The table below lists the bulk modulus and Young's modulus of 7 crystals that contain oxygen, all calculated with PBEsol in the unnamed plane-wave code.

```
crystal	bulk modulus (GPa)	Young's modulus (GPa)
ZrO2 (fluorite)	255	291
TiAl2O5 (Cmcm)	194	254
LuScAs2O8 (I-4m2)	149	176
Ba5Ta2Nb2O15 (P-3m1)	125	164
AlGaCO (P3m1)	127	152
NaGaO2 (Pna2_1)	78	86
SnSiO4 (C2)	22	32
```

Compare the bulk modulus with the Young's modulus: where one is higher, the other is usually higher too. A counterexample is found in AlGaCO and Ba5Ta2Nb2O15: 127 GPa against 125 GPa in bulk modulus, so AlGaCO has the higher bulk modulus, but 152 GPa against 164 GPa in Young's modulus, so its Young's modulus is lower.